**Calculated mean nearest-neighbour distance and surface energy for films with (11-20) faces**

The table below lists the mean nearest-neighbour distance and surface energy of 15 films with (11-20) faces, all calculated with EAM in LAMMPS.

| crystal | crystal structure | film | mean nearest-neighbour distance (Å) | surface energy (J/m²) |
|---|---|---|---|---|
| Al(11-20) | hcp | 15.8 Å | 2.80 | 0.98 |
| Ag3Au(11-20) | R-3m | 4.3 Å | 2.74 | 1.12 |
| AgAu(11-20) | R-3m | 4.3 Å | 2.71 | 1.16 |
| TiAl(11-20) | WC type | 10.1 Å | 2.78 | 1.26 |
| AuPd(11-20) | R-3m | 8.4 Å | 2.70 | 1.43 |
| AuPt(11-20) | WC type | 9.7 Å | 2.68 | 1.57 |
| TiCu(11-20) | WC type | 4.1 Å | 2.65 | 1.70 |
| NiPd(11-20) | R-3m | 8.0 Å | 2.55 | 1.76 |
| FePd(11-20) | R-3m | 5.4 Å | 2.56 | 1.82 |
| FeNi(11-20) | R-3m | 3.7 Å | 2.43 | 1.87 |
| Fe3CoNiPt(11-20) | P3m1 | 4.0 Å | 2.45 | 2.17 |
| CoNiPt(11-20) | P3m1 | 6.5 Å | 2.50 | 2.47 |
| Ni2Cu5(11-20) | R-3m | 5.1 Å | 2.50 | 2.50 |
| FeCoPt(11-20) | P3m1 | 4.0 Å | 2.49 | 2.61 |
| NiCu(11-20) | R-3m | 8.6 Å | 2.49 | 2.78 |

A lower surface energy is usually found in the crystals with a larger mean nearest-neighbour distance, although not in every case. The tendency does not hold for Ni2Cu5(11-20) and FeNi(11-20). The mean nearest-neighbour distance of Ni2Cu5(11-20) is larger, 2.50 Å compared with 2.43 Å, but its surface energy, 2.50 J/m², is higher than that of FeNi(11-20), 1.87 J/m². For the 3 crystals that contain cobalt, the surface energy averages 2.42 J/m², compared with 1.66 J/m² for all the others.